I computed the mean nearest-neighbour distance and density of 10 crystals that contain yttrium at the MACE-MPA-0 level with MACE 0.3.16, and the table below summarizes the values.

```
crystal,mean nearest-neighbour distance (Å),density (g/cm³)
Y3GaO (Pm-3m),2.55,5.59
YScIn2N4 (R-3m),2.35,6.67
LaYO3 (R-3c),2.27,5.81
LiYHf2O6 (P4/mmm),2.19,6.78
Y6TaNbO14 (C2/m),2.11,5.73
LaYGa2O6 (Fm-3m),2.10,6.59
Y2Ti4O9 (R3),2.04,5.00
YMg2NbO6 (Cc),1.99,4.00
YAl2GaO6 (R3),1.95,4.97
YAl3N4 (Pm),1.93,3.77
```

Looking at the mean nearest-neighbour distances and densities together, a larger mean nearest-neighbour distance is mostly accompanied by a higher density. This does not hold for Y3GaO and LiYHf2O6. Although the mean nearest-neighbour distance of Y3GaO is larger (2.55 Å compared with 2.19 Å), its density of 5.59 g/cm³ is lower than the 6.78 g/cm³ of LiYHf2O6. In this set, the mean nearest-neighbour distance is largest for Y3GaO and smallest for YAl3N4.